## Calculated band gap, volume per atom and density, crystals that contain silicon

This table holds band gap, volume per atom and density of 11 crystals that contain silicon. None of it is measured. I calculated everything with MS2 in GPAW. Unlike the other columns, the mean atomic mass needs no calculation. The formula gives it.

| crystal | mean atomic mass (u) | band gap (eV) | volume per atom (Å³) | density (g/cm³) |
|---|---|---|---|---|
| SiSn (zinc blende) | 73.4 | 0.917 | 27.1 | 4.501 |
| SiSn (P-3m1) | 73.4 | 0.000 | 26.3 | 4.626 |
| Hf2CoPt2Si4 (Imm2) | 102.0 | 0.000 | 16.7 | 10.139 |
| Nb2SiS (P6_3/mmc) | 61.5 | 0.000 | 16.1 | 6.350 |
| Hf2CoNi2Si4 (Imm2) | 71.7 | 0.000 | 15.2 | 7.841 |
| Si2GeC (P-4m2) | 35.2 | 0.000 | 15.1 | 3.861 |
| NiSi2 (fluorite) | 38.3 | 0.000 | 13.2 | 4.834 |
| SiO2 (P3_221) | 20.0 | 6.255 | 12.7 | 2.623 |
| Ni3Si (Cu3Au type) | 51.0 | 0.000 | 10.3 | 8.191 |
| SiC (rock salt) | 20.0 | 0.000 | 8.2 | 4.058 |
| SiC3 (P-4m2) | 16.0 | 1.740 | 8.0 | 3.338 |

Where the volume per atom is larger, the mean atomic mass is mostly higher as well. Compare Si2GeC and Ni3Si. The volume per atom of Si2GeC is larger (15.1 Å³ against 10.3 Å³), but its mean atomic mass, 35.2 u, is lower than that of Ni3Si, 51.0 u.